## Lattice parameter a and net spin moment per atom for a set of crystals of space group P4/nmm that contain antimony

Calculations with PBE in VASP 6.6.1 gave the lattice parameter a and net spin moment per atom of 13 crystals of space group P4/nmm that contain antimony, which are collected in this table.

```
crystal     a (Å)  net moment per atom (μB)
TiMn2Co4Sb   4.18                      1.37
CrSbN        3.37                      0.07
NaMnSb       4.42                      1.32
BaCo2Sb2     4.58                      0.12
PrSbTe       4.37                      0.65
NdSbTe       4.38                      1.03
BaMnSbF      4.44                      0.00
LaCrSbO      4.25                      0.67
SmSbTe       4.39                      1.80
CaNi2BiSb    4.54                      0.00
LaMnSbO      4.21                      0.90
MnFeSb       4.01                      0.00
CaMnSb2      4.33                      0.00
```

No clear relation between the net spin moment per atom and the lattice parameter a was seen in this table.